Calculations with optB88-vdW, run in CP2K 2026.2, supply the change in volume per atom and distance to the site's neighbours of the 6 point defects in crystals that contain niobium in the table.

| crystal | crystal structure | defect | change in volume (%) | mean distance to neighbours (Å) |
|---|---|---|---|---|
| NbSiC2 | P3m1 | 25% N | -2.478 | 2.05 |
| NbMoTeSe3 | P3m1 | As-doped, cell of 24 atoms | -0.611 | 2.58 |
| Nb6AlIn | Pm-3 | 4.17% Ta | -0.109 | 3.06 |
| Nb2AlCu | Pmmm | 12.5% Zn, +1% biaxial strain in the (001) plane | 0.395 | 2.84 |
| NbSi2 | P6_222 | 16.7% Sc | 1.493 | 2.75 |
| Nb3Sn | Pm-3n | 16.7% Zr | 2.820 | 3.15 |

Nb3Sn with 16.7% Zr has the largest distance to the site's neighbours in the table, 3.15 Å, and NbSiC2 with 25% N the smallest, 2.05 Å. A larger distance to the site's neighbours usually goes with a larger change in volume per atom, although the trend is not strict. Nb6AlIn with 4.17% Ta and NbSi2 with 16.7% Sc run against this trend: Nb6AlIn with 4.17% Ta has the larger distance to the site's neighbours (3.06 Å against 2.75 Å), yet its change in volume per atom is smaller, -0.109 % against 1.493 %.